# Calculated Poisson's ratio and volume per atom of crystals that contain cadmium

Using PET-OMat-S calculations run in UPET, the Poisson's ratio and volume per atom were determined for 13 crystals that contain cadmium. The results are shown below. It should be kept in mind that such calculations say nothing about whether each of these crystals can be made. Some are known only on paper.

| crystal | Poisson's ratio | volume per atom (Å³) |
|---|---|---|
| Mg4Cd4Se3S5 (R3m) | 0.349 | 26.00 |
| Cd4Te2SeS (P3m1) | 0.341 | 32.03 |
| La2CdCu (P4/mmm) | 0.319 | 27.40 |
| Cd3HgSeS3 (P3m1) | 0.351 | 27.28 |
| Zn2Cd2Se3S (Fmm2) | 0.318 | 25.68 |
| Mg3CdSe2S2 (Cmm2) | 0.345 | 25.68 |
| Be3Cd3TeS5 (P3m1) | 0.358 | 21.26 |
| Cd4SnSe5 (I4/mmm) | 0.288 | 24.50 |
| ZnCdO2 (R3m) | 0.374 | 14.60 |
| Cr3AlCd2S8 (R-3m) | 0.349 | 19.67 |
| ZnCd7Te8 (P3m1) | 0.329 | 35.50 |
| Cd4HgS5 (R3m) | 0.351 | 26.31 |
| CrCdSe2 (R3m) | 0.431 | 27.02 |

Among all entries, the highest Poisson's ratio is found for CrCdSe2 and the lowest Poisson's ratio for Cd4SnSe5, with values of 0.431 and 0.288 respectively. Within this set, the Poisson's ratio of a crystal gives little indication of its volume per atom.